Crystals that contain fluorine: calculated minimum optical phonon frequency, maximum zone-centre phonon frequency without LO shift, density and mean nearest-neighbour distance

Using SIESTA with vdW-DF2, minimum optical phonon frequency, maximum zone-centre phonon frequency without LO shift, density and mean nearest-neighbour distance were calculated for 9 crystals that contain fluorine. The table gives the results.

| crystal | min. optical phonon at Γ (cm⁻¹) | max. phonon at Γ, no LO shift (cm⁻¹) | density (g/cm³) | mean nearest-neighbour distance (Å) |
|---|---|---|---|---|
| BaClF (P4/nmm) | 80.2 | 283.2 | 4.249 | 2.9032 |
| SrClF (P4/nmm) | 102.3 | 305.5 | 3.698 | 2.7549 |
| CaClF (P4/nmm) | 130.3 | 332.0 | 2.847 | 2.6142 |
| RbKCd2F6 (Fm-3m) | -96.1 | 483.3 | 4.168 | 2.4470 |
| RbKCa2F6 (Fm-3m) | -84.0 | 470.1 | 2.868 | 2.4464 |
| RbKMg2F6 (Fm-3m) | 100.7 | 456.0 | 3.383 | 2.2365 |
| YF3 (ReO3 type) | 109.8 | 430.2 | 2.804 | 2.2106 |
| InF3 (ReO3 type) | 88.3 | 470.9 | 3.691 | 2.1298 |
| ScF3 (ReO3 type) | 143.3 | 460.9 | 2.453 | 2.0509 |

Between ScF3 (2.0509 Å) and BaClF (2.9032 Å) lies the whole spread of mean nearest-neighbour distance in this table. In general, density and mean nearest-neighbour distance go up together here, with a few departures. InF3 and CaClF go against this: InF3 has the higher density (3.691 g/cm³ against 2.847 g/cm³), yet its mean nearest-neighbour distance is smaller, 2.1298 Å against 2.6142 Å. Similar density, different mean nearest-neighbour distance: SrClF has 3.698 g/cm³ and 2.7549 Å, InF3 has 3.691 g/cm³ and 2.1298 Å. The mean nearest-neighbour distance climbs steadily down the group in CaClF 2.6142 Å, SrClF 2.7549 Å, BaClF 2.9032 Å.

Reading the phonon frequencies, a minus sign marks an imaginary mode, and an imaginary mode means the structure is unstable in this form.